Mean nearest-neighbour distance and shear modulus of crystals of four elements from calculation

The following table reports calculated mean nearest-neighbour distance and shear modulus for 8 crystals of four elements, obtained with PET-OMat-S in UPET.

```json
[
  {"crystal": "MnFeCo3Pt3 (Pmmm)", "mean nearest-neighbour distance (Å)": 2.5844, "shear modulus (GPa)": 113},
  {"crystal": "Cr2AlGaO6 (R3)", "mean nearest-neighbour distance (Å)": 1.9335, "shear modulus (GPa)": 110},
  {"crystal": "Pd2PtIrSi4 (Pm)", "mean nearest-neighbour distance (Å)": 2.4283, "shear modulus (GPa)": 72},
  {"crystal": "InCo2CuO4 (C2/m)", "mean nearest-neighbour distance (Å)": 1.9603, "shear modulus (GPa)": 65},
  {"crystal": "Fe6SiGe2Sn3 (P3m1)", "mean nearest-neighbour distance (Å)": 2.4984, "shear modulus (GPa)": 59},
  {"crystal": "AlIn2SbP2 (I4mm)", "mean nearest-neighbour distance (Å)": 2.6156, "shear modulus (GPa)": 28},
  {"crystal": "Cd2Hg2SeS3 (Amm2)", "mean nearest-neighbour distance (Å)": 2.5965, "shear modulus (GPa)": 16},
  {"crystal": "MgZnHgTe3 (P3m1)", "mean nearest-neighbour distance (Å)": 2.7581, "shear modulus (GPa)": 14}
]
```

In general, the mean nearest-neighbour distance decreases as the shear modulus increases, so that a higher shear modulus mostly goes with a smaller mean nearest-neighbour distance. Comparing MnFeCo3Pt3 and InCo2CuO4 shows a deviation from this behaviour, since MnFeCo3Pt3 combines a higher shear modulus (113 GPa against 65 GPa) with a mean nearest-neighbour distance that is larger (2.5844 Å against 1.9603 Å). Among the crystals considered, MnFeCo3Pt3 has the highest shear modulus (113 GPa), whereas MgZnHgTe3 has the lowest shear modulus (14 GPa).